For 8 crystals of space group R3m that contain nitrogen, we calculated the formation energy, density and lattice parameter a with SCAN as implemented in VASP.

```
crystal  formation energy (eV/atom)  density (g/cm³)  a (Å)
AlBN2                         −1.16              3.3  2.849
NaSiNO                        −0.70              2.1  3.587
MgGeN2                        −0.53              4.3  3.204
MgSnN2                        −0.39              5.1  3.404
NaGeNO                        −0.29              3.0  3.689
InBPN                         −0.28              5.1  3.369
AlInSbN                       −0.07              5.4  3.903
GaInSbN                        0.08              6.2  3.894
```

- The density is highest for GaInSbN and lowest for NaSiNO.
- There is a tendency for the density to be higher where the formation energy is higher.
- A departure from this pattern appears for NaGeNO and MgGeN2. The formation energy is higher for NaGeNO (−0.29 eV/atom) than for MgGeN2 (−0.53 eV/atom), yet the density is lower for NaGeNO (3.0 g/cm³) than for MgGeN2 (4.3 g/cm³).
- Averaged over the 3 crystals that contain indium, the density is 5.6 g/cm³, against 3.6 g/cm³ for the rest.